## Calculated density, mean nearest-neighbour distance and formation energy of crystals of space group P2/m that contain tellurium

Consider 9 crystals of space group P2/m that contain tellurium. For each of them, density, mean nearest-neighbour distance and formation energy were calculated with r2SCAN+D3(BJ), using VASP, and the results are collected in the table.

```
crystal    density (g/cm³)  mean nearest-neighbour distance (Å)  formation energy (eV/atom)
Sb4Te4SeS             6.07                               2.9524                      -0.204
ZrSnTe4               6.17                               2.9141                      -0.562
VPtTe4                8.12                               2.6994                      -0.396
TaPtTe4               8.93                               2.7295                      -0.286
TiPtTe4               7.77                               2.7185                      -0.535
HfTaTe4               8.42                               2.8175                      -0.660
BiSbTeSe2             6.86                               2.8820                      -0.276
NbPtTe4               8.17                               2.7279                      -0.325
Sb4Te3Se3             6.14                               2.8671                      -0.189
```

Of all entries, TaPtTe4 shows the highest density (8.93 g/cm³), while Sb4Te4SeS shows the lowest (6.07 g/cm³). Density and mean nearest-neighbour distance tend to move in opposite directions here, a higher density mostly coming with a smaller mean nearest-neighbour distance. TaPtTe4 runs against this trend. Its density is higher than that of VPtTe4 (8.93 g/cm³ against 8.12 g/cm³), yet its mean nearest-neighbour distance is larger (2.7295 Å against 2.6994 Å). Averaged over the 3 crystals that contain selenium, the density comes to 6.36 g/cm³, compared with 7.93 g/cm³ for the rest.